Table of distance to the site's neighbours, density of states near the Fermi level and substitution energy for bismuth-doped crystals

For each of 13 bismuth-doped crystals, the distance to the site's neighbours, density of states near the Fermi level and substitution energy were calculated with r2SCAN in the unnamed plane-wave code and entered in the table below.

| crystal | crystal structure | defect | mean distance to neighbours (Å) | DOS within 0.4 eV of the Fermi level (states/eV per atom) | substitution energy (eV) |
|---|---|---|---|---|---|
| Ta2SiGe | Imm2 | Bi-doped, cell of 32 atoms | 2.9789 | 0.398 | 2.712 |
| NbSiAs | P4/nmm | Bi-doped, cell of 24 atoms | 2.9465 | 0.232 | 1.781 |
| Ti | P6/mmm | Bi-doped, cell of 36 atoms | 2.9393 | 1.071 | 0.257 |
| TaW7N8 | Pm | Bi-doped, cell of 32 atoms | 2.8499 | 0.312 | -0.386 |
| BaZnPdSb2 | P4/nmm | Bi-doped, cell of 30 atoms | 2.8288 | 0.277 | 0.353 |
| W2Mo3Si3 | Ibam | Bi-doped, cell of 32 atoms | 2.7164 | 0.579 | 5.890 |
| Ti2AlN | P6_3/mmc | Bi-doped, cell of 32 atoms | 2.6978 | 0.441 | 5.456 |
| ThRu2Ge2 | I4/mmm | Bi-doped, cell of 25 atoms | 2.6738 | 0.435 | 1.941 |
| WN | WC type | Bi-doped, cell of 36 atoms | 2.4526 | 0.375 | 3.380 |
| HfC | rock salt | Bi-doped, cell of 32 atoms | 2.4282 | 0.198 | 8.376 |
| MoN | WC type | Bi-doped, cell of 36 atoms | 2.4183 | 0.527 | 4.962 |
| Zr7HfN8 | C2/m | Bi-doped, cell of 32 atoms | 2.4038 | 0.328 | 7.648 |
| Zr2Ti3N5 | R-3m | Bi-doped, cell of 40 atoms | 2.3753 | 0.380 | 8.268 |

Of the crystals in the table, Bi-doped HfC has the highest substitution energy, at 8.376 eV, and Bi-doped TaW7N8 the lowest, at -0.386 eV. Sorting the table by distance to the site's neighbours shows the substitution energy decreasing for the most part. A departure from this is found for Bi-doped Ta2SiGe and Bi-doped TaW7N8. Although the distance to the site's neighbours of Bi-doped Ta2SiGe is larger (2.9789 Å versus 2.8499 Å), its substitution energy is higher (2.712 eV versus -0.386 eV). With nearly equal distance to the site's neighbours, 2.6978 Å for Bi-doped Ti2AlN and 2.6738 Å for Bi-doped ThRu2Ge2, the two crystals differ clearly in substitution energy: 5.456 eV against 1.941 eV.

The defects are neutral, and their energies refer to atoms exchanged with the pure elements.